## Formation energy, band gap, mean nearest-neighbour distance and density for crystals of space group Pm-3m

For 7 crystals of space group Pm-3m, I calculated the formation energy, band gap, mean nearest-neighbour distance and density with PW91, using VASP 6.6.1. The values are collected below.

| crystal | formation energy (eV/atom) | band gap (eV) | mean nearest-neighbour distance (Å) | density (g/cm³) |
|---|---|---|---|---|
| ZrW3N4 | −0.269 | 0.000 | 2.207 | 13.5 |
| Na3AuO | −0.889 | 1.035 | 2.498 | 4.8 |
| Li3AuO | −1.265 | 1.059 | 2.148 | 6.2 |
| ZrTi3N4 | −1.725 | 0.000 | 2.180 | 5.8 |
| ZrHf3N4 | −1.797 | 0.000 | 2.277 | 12.0 |
| CaMg3F8 | −3.546 | 6.188 | 2.201 | 3.3 |
| Ca3MgF8 | −3.830 | 6.453 | 2.273 | 3.2 |

There is a general tendency for the density to be lower in crystals whose band gap is larger, with some departures. This does not hold for Li3AuO and Na3AuO. Although the band gap of Li3AuO is larger (1.059 eV compared with 1.035 eV), its density is higher (6.2 g/cm³ compared with 4.8 g/cm³).

One should expect PW91 band gaps to come out smaller than measured band gaps.